**Computed lattice parameter c, mean nearest-neighbour distance and density for a set of crystals of space group P-62m that contain germanium**

In what follows, 7 crystals of space group P-62m that contain germanium are compared by their lattice parameter c, mean nearest-neighbour distance and density, all calculated with HSE06 in the unnamed plane-wave code.

| crystal | c (Å) | mean nearest-neighbour distance (Å) | density (g/cm³) |
|---|---|---|---|
| W6Si2Ge | 3.14 | 2.5642 | 15.4 |
| Mo6Si2Ge | 3.16 | 2.5472 | 8.9 |
| Ta6Si2Ge | 3.41 | 2.6271 | 13.6 |
| Ti6Si2Ge | 3.46 | 2.5842 | 4.9 |
| Ti3Ta3SiGe2 | 3.60 | 2.5815 | 10.0 |
| Ti3Nb3SiGe2 | 3.60 | 2.5871 | 6.9 |
| Zr3Ti3SiGe2 | 3.76 | 2.6698 | 6.1 |

With 3.76 Å, Zr3Ti3SiGe2 has the largest lattice parameter c in the table, and W6Si2Ge has the smallest, at 3.14 Å. In general, a larger lattice parameter c goes together with a larger mean nearest-neighbour distance, though not in every case. An exception appears with Ti3Ta3SiGe2 and Ta6Si2Ge. Although Ti3Ta3SiGe2 has the larger lattice parameter c (3.60 Å against 3.41 Å), its mean nearest-neighbour distance of 2.5815 Å is smaller than the 2.6271 Å of Ta6Si2Ge. The 4 crystals that contain titanium have a mean lattice parameter c of 3.60 Å, the others one of 3.24 Å.